**Calculated ionisation energy, electron affinity and band gap for films with (110) faces that contain selenium**

I calculated the ionisation energy, electron affinity and band gap of 10 films with (110) faces that contain selenium with PBE0@PBE in GPAW 26.7.0, and the results are in the table below. I should mention that the geometries were relaxed with PBEsol before these calculations were done.

```
crystal,crystal structure,film,ionisation energy (eV),electron affinity (eV),band gap (eV)
Pb3SeS2(110),I4/mmm,11.9 Å,4.990,2.8,2.2
Pb3TeSe2(110),I4/mmm,12.5 Å,4.944,3.2,1.8
GaAgSe2(110),I-42d,8.4 Å,6.761,3.7,3.1
ZnSe2(110),Pa-3,6.6 Å,5.999,3.6,2.4
CdSe(110),zinc blende,17.2 Å,6.598,4.1,2.5
In2Se3(110),Imm2,3.9 Å,6.671,3.4,3.3
Pb2SeS(110),P4/mmm,6.0 Å,5.069,2.4,2.6
Pb3Te2Se(110),I4/mmm,12.7 Å,5.062,3.1,1.9
ZnSe(110),zinc blende,10.0 Å,6.739,3.2,3.5
MgCdSe2(110),I-42d,4.2 Å,7.070,3.0,4.0
```

- There is a general tendency for the band gap and the ionisation energy to rise together, though not in every case.
- Compare Pb3SeS2(110) and Pb3Te2Se(110): the band gap is larger for Pb3SeS2(110) (2.2 eV, against 1.9 eV), but the ionisation energy is lower (4.990 eV, against 5.062 eV).
- The smallest band gap belongs to Pb3TeSe2(110), at 1.8 eV. The largest belongs to MgCdSe2(110), at 4.0 eV.
- On average, the band gap is 2.1 eV for the 4 crystals that contain lead and 3.1 eV for the remaining ones.